### Results for crystals that contain cobalt: maximum atomic spin moment, degree of spin polarisation near the Fermi level and density of states near the Fermi level

The table lists maximum atomic spin moment, degree of spin polarisation near the Fermi level and density of states near the Fermi level for 16 crystals that contain cobalt, calculated with vdW-DF-cx in SIESTA. The geometries are those obtained from an earlier relaxation with PBE. The mean atomic mass is not a calculated result. It follows directly from the chemical formula.

```
crystal    structure  max. spin moment of an atom (μB)  degree of spin polarisation (%)  DOS within 0.2 eV of the Fermi level (states/eV per atom)  mean atomic mass (u)
Co5NiRu           Cm                             1.675                            35.84                                                       1.49                 64.92
CoNi3Pd2        Amm2                             1.860                            76.59                                                       1.40                 74.64
AlCoCu2         Cmmm                             1.369                            47.30                                                       0.68                 53.25
Al4Co2WMo       Pmm2                             0.572                             4.79                                                       0.83                 63.20
Co2Cu2Ag         R3m                             1.633                            67.75                                                       1.00                 70.57
CoNiPt          P2/m                             1.823                            61.23                                                       1.19                104.24
Co2NiRu3       P-3m1                             1.044                             6.62                                                       1.40                 79.96
CoCu         WC type                             1.616                            68.32                                                       1.10                 61.24
CoRh            R-3m                             1.799                            25.35                                                       1.55                 80.92
Al5CoAg2       P-3m1                             0.539                             3.88                                                       0.45                 51.20
CoRu2      CdI2 type                             1.041                             2.78                                                       1.46                 87.02
Co3NiB2         Fmm2                             0.784                            50.45                                                       1.22                 42.85
TlCo2S2       I4/mmm                             0.732                            19.70                                                       0.72                 77.27
Mn3Co2Ni       P-3m1                             3.206                            78.09                                                       0.75                 56.90
Mn3Co3Ge2       Amm2                             1.854                             9.00                                                       1.14                 60.86
La2FeCoO6     P4/mmm                             2.726                            68.34                                                       0.56                 48.86
```

- The largest maximum atomic spin moment in the table belongs to Mn3Co2Ni (3.206 μB), the smallest to Al5CoAg2 (0.539 μB).
- The data show a tendency for a higher degree of spin polarisation near the Fermi level to go with a larger maximum atomic spin moment.
- Compare CoCu (degree of spin polarisation near the Fermi level 68.32 %, maximum atomic spin moment 1.616 μB) with Mn3Co3Ge2 (degree of spin polarisation near the Fermi level 9.00 %, maximum atomic spin moment 1.854 μB). Here the crystal with the higher degree of spin polarisation near the Fermi level has the smaller maximum atomic spin moment.
- Co3NiB2 and CoRh also run counter to the tendency. Of the two, Co3NiB2 has the higher degree of spin polarisation near the Fermi level (50.45 % versus 25.35 %), while its maximum atomic spin moment is smaller (0.784 μB versus 1.799 μB).
- A close match in degree of spin polarisation near the Fermi level between CoNi3Pd2 and Mn3Co2Ni (76.59 %, 78.09 %) is accompanied by a clear difference in maximum atomic spin moment (1.860 μB, 3.206 μB).